For 9 films with (110) faces, the minimum direct gap and electron affinity were calculated with HSE06@PBE. The calculations were done in GPAW. The table shows the results. These calculations start from structures that had already been relaxed with LDA.

```json
[
  {"crystal": "SrO(110)", "crystal structure": "rock salt", "film": "9.0 Å", "minimum direct gap (eV)": 3.0, "electron affinity (eV)": 1.26},
  {"crystal": "ZrHfO4(110)", "crystal structure": "I4_1/a", "film": "3.5 Å", "minimum direct gap (eV)": 5.6, "electron affinity (eV)": 1.61},
  {"crystal": "GaSb(110)", "crystal structure": "zinc blende", "film": "12.8 Å", "minimum direct gap (eV)": 1.4, "electron affinity (eV)": 3.76},
  {"crystal": "MgO(110)", "crystal structure": "rock salt", "film": "8.8 Å", "minimum direct gap (eV)": 3.7, "electron affinity (eV)": 2.21},
  {"crystal": "K2Se3(110)", "crystal structure": "Cmc2_1", "film": "17.9 Å", "minimum direct gap (eV)": 1.6, "electron affinity (eV)": 3.26},
  {"crystal": "Al2Ga3N5(110)", "crystal structure": "–", "film": "8 Å, Al at the surface", "minimum direct gap (eV)": 3.3, "electron affinity (eV)": 3.28},
  {"crystal": "KNaH2(110)", "crystal structure": "–", "film": "10 Å, K at the surface", "minimum direct gap (eV)": 4.0, "electron affinity (eV)": 0.68},
  {"crystal": "Na2S(110)", "crystal structure": "antifluorite", "film": "20.3 Å", "minimum direct gap (eV)": 3.5, "electron affinity (eV)": 2.00},
  {"crystal": "B5As2P3(110)", "crystal structure": "–", "film": "8 Å, As at the surface", "minimum direct gap (eV)": 2.2, "electron affinity (eV)": 4.39}
]
```

The table spans values of the electron affinity from 0.68 eV to 4.39 eV. The top value is found for B5As2P3(110). The bottom value is found for KNaH2(110). In most cases, a larger minimum direct gap goes with a smaller electron affinity. The trend does not hold for MgO(110) and SrO(110). MgO(110) has a minimum direct gap of 3.7 eV, while SrO(110) has 3.0 eV. However, MgO(110) has an electron affinity of 2.21 eV, which is larger than the 1.26 eV of SrO(110). A mean electron affinity of 1.69 eV is found for the 3 crystals that contain oxygen. The remaining crystals give a mean of 2.90 eV.